The table covers 8 crystals with the half-Heusler structure that contain phosphorus. For each one it lists the maximum zone-centre phonon frequency without LO shift, minimum optical phonon frequency and transverse speed of sound, as calculated in Quantum ESPRESSO with PBEsol.

| crystal | max. phonon at Γ, no LO shift (cm⁻¹) | min. optical phonon at Γ (cm⁻¹) | transverse speed of sound (km/s) |
|---|---|---|---|
| LiZnP | 378.52 | 238 | 3.8 |
| LiMgP | 346.43 | 306 | 4.7 |
| ZrCoP | 302.46 | 265 | 3.6 |
| TaRuP | 289.51 | 221 | 2.6 |
| NbRuP | 285.32 | 248 | 3.1 |
| LiHgP | 267.38 | 158 | 2.2 |
| ScPdP | 265.61 | 229 | 2.7 |
| NaSrP | 210.88 | 171 | 2.7 |

You will see that minimum optical phonon frequency and transverse speed of sound tend to rise together: where the minimum optical phonon frequency is higher, the transverse speed of sound is mostly higher as well. ZrCoP and LiZnP run against this: ZrCoP has the higher minimum optical phonon frequency (265 cm⁻¹ against 238 cm⁻¹), yet its transverse speed of sound is lower (3.6 km/s against 3.8 km/s). If we sort the table by transverse speed of sound, LiMgP comes out on top with 4.7 km/s and LiHgP at the bottom with 2.2 km/s.